**Table of lattice parameter a and shear modulus for crystals of space group P6_222**

The table lists lattice parameter a and shear modulus for 6 crystals of space group P6_222. All values were calculated with r2SCAN in VASP 6.6.1.

\begin{tabular}{lrr}
\hline
crystal & a (Å) & shear modulus (GPa) \\
\hline
TiO2 & 5.720 & 11.61 \\
CdTe & 4.567 & 18.14 \\
TaSi2 & 4.783 & 156.07 \\
MoSi2 & 4.587 & 164.22 \\
WSi2 & 4.575 & 165.01 \\
CrSi2 & 4.366 & 176.73 \\
\hline
\end{tabular}

The shear modulus of CrSi2 is 176.73 GPa, the highest here. The shear modulus of TiO2 is 11.61 GPa, the lowest here. The lattice parameter a mostly runs against the shear modulus. A higher shear modulus tends to mean a smaller lattice parameter a. Compare MoSi2 with CdTe. MoSi2 has the higher shear modulus (164.22 GPa against 18.14 GPa), but its lattice parameter a is larger (4.587 Å against 4.567 Å).